Values: formation energy and mean nearest-neighbour distance of 8 crystals of space group R3, obtained from PBE calculations run in GPAW. These calculations do not show whether all of these crystals can be made. Some exist only on paper.

```
crystal    formation energy (eV/atom)  mean nearest-neighbour distance (Å)
Ru4GeSn3                       -0.060                                 2.58
Ni3RuSn4                       -0.069                                 2.66
In8AsP7                        -0.124                                 2.56
Ru4SiGe3                       -0.344                                 2.44
NaLiNbPS6                      -0.648                                 2.21
Al2SnPbO6                      -2.023                                 1.99
Hf2MnZnO6                      -2.529                                 2.07
LuAl3O6                        -3.009                                 1.92
```

The largest mean nearest-neighbour distance belongs to Ni3RuSn4 (2.66 Å), the smallest to LuAl3O6 (1.92 Å). Broadly, formation energy and mean nearest-neighbour distance rise together, so a higher formation energy usually means a larger mean nearest-neighbour distance. Ru4GeSn3 goes against this: its formation energy is higher than that of Ni3RuSn4 (-0.060 eV/atom against -0.069 eV/atom), yet its mean nearest-neighbour distance is smaller (2.58 Å against 2.66 Å).